The table lists the formation energy and Young's modulus of 10 crystals that contain indium, calculated with PET-OMAD-S in UPET 0.3.1.

| crystal | structure | formation energy (eV/atom) | Young's modulus (GPa) |
|---|---|---|---|
| Hf3InN4 | Pm-3m | -1.29 | 326 |
| In2SbAs | R3m | -0.11 | 57 |
| LuIn3 | Cu3Au type | -0.37 | 53 |
| Al4GaInP6 | C222 | -0.47 | 102 |
| Al3In3As2P4 | Cm | -0.34 | 85 |
| InAg2Au | P3m1 | 0.01 | 69 |
| YAlIn2N4 | I4/mmm | -0.61 | 278 |
| AlGa2In3P6 | P31m | -0.30 | 89 |
| In2HgTe4 | I-4 | -0.26 | 35 |
| GaInSb2 | Cm | -0.09 | 57 |

Of all entries, the highest Young's modulus belongs to Hf3InN4 (326 GPa) and the lowest Young's modulus to In2HgTe4 (35 GPa). A higher formation energy tends to go with a lower Young's modulus, although not in every case. Take InAg2Au and LuIn3. The formation energy of InAg2Au is higher, 0.01 eV/atom against -0.37 eV/atom, but its Young's modulus, 69 GPa, is higher than that of LuIn3, 53 GPa.